The lattice parameter c, mean nearest-neighbour distance and density given below for 10 crystals of the CdI2 type come from calculations with MACE-MPA-0 in MACE 0.3.16.

```json
[
  {"crystal": "TiNb2", "c (Å)": 2.8550, "mean nearest-neighbour distance (Å)": 2.82, "density (g/cm³)": 7.2},
  {"crystal": "TiTe2", "c (Å)": 6.8751, "mean nearest-neighbour distance (Å)": 2.78, "density (g/cm³)": 6.0},
  {"crystal": "TiW2", "c (Å)": 2.7660, "mean nearest-neighbour distance (Å)": 2.73, "density (g/cm³)": 14.3},
  {"crystal": "PtTe2", "c (Å)": 5.4499, "mean nearest-neighbour distance (Å)": 2.72, "density (g/cm³)": 9.5},
  {"crystal": "Cu2Pt", "c (Å)": 6.3847, "mean nearest-neighbour distance (Å)": 2.59, "density (g/cm³)": 13.2},
  {"crystal": "Sn2O", "c (Å)": 6.5230, "mean nearest-neighbour distance (Å)": 2.53, "density (g/cm³)": 6.9},
  {"crystal": "MgSi2", "c (Å)": 4.8214, "mean nearest-neighbour distance (Å)": 2.53, "density (g/cm³)": 2.3},
  {"crystal": "VCo2", "c (Å)": 6.0960, "mean nearest-neighbour distance (Å)": 2.49, "density (g/cm³)": 8.1},
  {"crystal": "Co2Ni", "c (Å)": 6.1152, "mean nearest-neighbour distance (Å)": 2.46, "density (g/cm³)": 8.9},
  {"crystal": "Ag2O", "c (Å)": 5.1555, "mean nearest-neighbour distance (Å)": 2.34, "density (g/cm³)": 8.8}
]
```

Within this table, the density and the lattice parameter c show no clear relation to each other. The largest lattice parameter c in the table belongs to TiTe2, at 6.8751 Å, while TiW2 has the smallest, at 2.7660 Å.